Calculated defect formation energy and outward shift of the neighbours of point defects in crystals that contain niobium

The table below lists the defect formation energy and outward shift of the neighbours of 8 point defects in crystals that contain niobium, which I calculated with PET-OMAD-S in UPET 0.3.1.

```
crystal     crystal structure                                                           defect  defect formation energy (eV)  mean outward shift of neighbours (Å)
Nb3CN2                  P-6m2                                N-on-C antisite, cell of 24 atoms                          -2.2                                 0.002
ZrNbN2                  P-6m2                              Zr-on-Nb antisite, cell of 36 atoms                          -1.2                                 0.044
Ta2NbC3                 P-3m1                       C vacancy (next to 6 Ta), cell of 23 atoms                           0.5                                 0.049
TiTa2Nb2N5             I4/mmm        N vacancy (next to 1 Nb, 4 Ta and 1 Ti), cell of 49 atoms                           1.0                                -0.110
ZrHfNbN3                 I4mm                              Nb-on-Hf antisite, cell of 30 atoms                           1.6                                 0.023
TiNbAl12W2             I4/mmm  Al vacancy (next to 8 Al, 1 Nb, 1 Ti and 2 W), cell of 31 atoms                           1.6                                -0.047
TaNbP2                     Cm                       Nb vacancy (site 1 of 2), cell of 23 atoms                           3.8                                -0.035
Zr3NbC4                  R-3m                                     Nb vacancy, cell of 31 atoms                           7.9                                 0.072
```

At one end of the range in outward shift of the neighbours stands the Nb vacancy in Zr3NbC4 with 0.072 Å, at the other the N vacancy in TiTa2Nb2N5 with -0.110 Å. In this set, the outward shift of the neighbours and the defect formation energy appear to vary independently of each other. If I average the outward shift of the neighbours over the 3 crystals that contain zirconium, I get 0.046 Å. For the rest the mean is -0.028 Å.